Below are 6 films with (110) faces that contain nickel with their surface energy and work function. The values were calculated with LDA, using CP2K.

\begin{tabular}{lrrrr}
\hline
crystal & crystal structure & film & surface energy (J/m²) & work function (eV) \\
\hline
TiNiSi(110) & half-Heusler & 5.9 Å & 2.8 & 4.28 \\
ScNi2Sb(110) & Heusler & 8.7 Å & 1.4 & 3.90 \\
AlNi(110) & CsCl type & 10.1 Å & 2.0 & 4.86 \\
NiSi(110) & Pmmn & 11.0 Å & 1.2 & 4.89 \\
ZnNi2Cu(110) & Heusler & 6.0 Å & 2.2 & 5.18 \\
Al2NiCu(110) & P4/mmm & 6.2 Å & 1.6 & 4.79 \\
\hline
\end{tabular}

Of the crystals in the table, ZnNi2Cu(110) has the largest work function, 5.18 eV, and ScNi2Sb(110) the smallest work function, 3.90 eV. I see no clear link between the surface energy and the work function here.